# Table of density and lattice parameter c for crystals of space group Aem2

All entries in the table come from LDA calculations in VASP and give the density and lattice parameter c of 9 crystals of space group Aem2.

\begin{tabular}{lrr}
\hline
crystal & density (g/cm³) & c (Å) \\
\hline
CaCeCoO4 & 6.4 & 11.42 \\
ZnSnP2 & 4.7 & 11.17 \\
GaInAg2Te4 & 6.2 & 12.51 \\
SiGe5Sn2 & 5.3 & 11.64 \\
Hg2GeSe4 & 7.4 & 11.30 \\
Sc2CdS4 & 3.2 & 11.09 \\
TaNbW2Mo2 & 14.5 & 13.39 \\
Be2SiSnN4 & 4.9 & 8.45 \\
In4Sb2AsP & 5.7 & 12.34 \\
\hline
\end{tabular}

The density is usually higher where the lattice parameter c is larger. In4Sb2AsP runs against this trend: its lattice parameter c is larger than that of Hg2GeSe4 (12.34 Å against 11.30 Å), yet its density is lower (5.7 g/cm³ against 7.4 g/cm³). Grouping the crystals by whether they contain tin gives a mean lattice parameter c of 10.42 Å for the 3 that do and 12.01 Å for the others. LDA typically underestimates volumes by a small amount, so the densities are slightly overestimated.